Calculations with CHGNet 0.3.0 in the chgnet package supply the mean nearest-neighbour distance and density of the 11 crystals that contain silicon shown below. It should be understood that the mean atomic mass follows from the formula and is not a calculated result.

```
crystal      structure  mean atomic mass (u)  mean nearest-neighbour distance (Å)  density (g/cm³)
Ru4SiGe          P-6m2                  84.2                               2.4903            10.18
SiGe              Pmma                  50.4                               2.4021             3.79
NiPdIr2Si4          Pm                  82.7                               2.3819             9.73
TiCo6Si3Ge3       P3m1                  54.1                               2.3744             7.25
VCoSi             Pnma                  46.0                               2.3338             6.35
Si7C             I-42m                  26.1                               2.1111             2.51
ZrSiO4            Cmmm                  30.6                               1.8585             4.81
SnSiO4            Cmmm                  35.1                               1.8497             5.75
Si2GeSnO8         Immm                  31.3                               1.8382             5.47
TiSiO4            Cmmm                  23.3                               1.8324             4.17
HfSiGeO6            P2                  41.7                               1.7037             3.78
```

Of the crystals in the table, Ru4SiGe has the highest density, at 10.18 g/cm³, and Si7C the lowest, at 2.51 g/cm³. In general, a higher mean atomic mass is accompanied by a higher density, though the relation is not strict. Compare SiGe and SnSiO4: the mean atomic mass is higher for SiGe (50.4 u against 35.1 u), whereas the density of SiGe is lower (3.79 g/cm³ against 5.75 g/cm³). This does not follow the tendency. The lower density of SiGe compared with SnSiO4 follows from its volume per atom. At 22.0 Å³ against 10.2 Å³, this outweighs the heavier atoms of SiGe.

These calculations leave open whether every crystal listed can be synthesised. Several of them exist only on paper.